Calculations with PBE in Quantum ESPRESSO 7.5 gave the density, volume per atom and formation energy of the 9 crystals that contain titanium in this table. Only the mean atomic mass is taken from the formula. The calculations do not supply it.

```
crystal,structure,density (g/cm³),mean atomic mass (u),volume per atom (Å³),formation energy (eV/atom)
TiAl,Amm2,3.782,37,16.4,-0.27
Ti8SeC2S,C222,4.453,43,16.1,-0.51
ZrTiPb2O6,Amm2,7.595,65,14.2,-2.39
TiCu2Mo,Pmn2_1,8.014,68,14.0,0.15
Ti3AlB2,P6_3/mmc,3.829,32,13.9,-0.35
TiCo,WC type,6.539,53,13.6,0.00
Zr2TiN3,Immm,6.638,45,11.4,-1.71
ZrTiNb2O8,P-42m,5.826,38,10.8,-2.78
Ti7CN6,R-3m,5.295,31,9.7,-1.64
```

Crystals with a higher mean atomic mass mostly have a higher density. An exception: TiAl has a higher mean atomic mass than Ti7CN6 (37 u against 31 u), and still its density of 3.782 g/cm³ is lower than that of Ti7CN6, 5.295 g/cm³.

TiAl has the heavier atoms yet is the less dense of the two. The reason is that they take up more room: the volume per atom is 16.4 Å³ for TiAl against 9.7 Å³ for Ti7CN6. TiCu2Mo has the highest density in the table, 8.014 g/cm³. TiAl has the lowest density, 3.782 g/cm³. Split the table: 3 crystals contain zirconium, with a mean density of 6.686 g/cm³. The others average 5.319 g/cm³. Whether all these crystals can be made is not shown by such calculations, and some of them exist only on paper.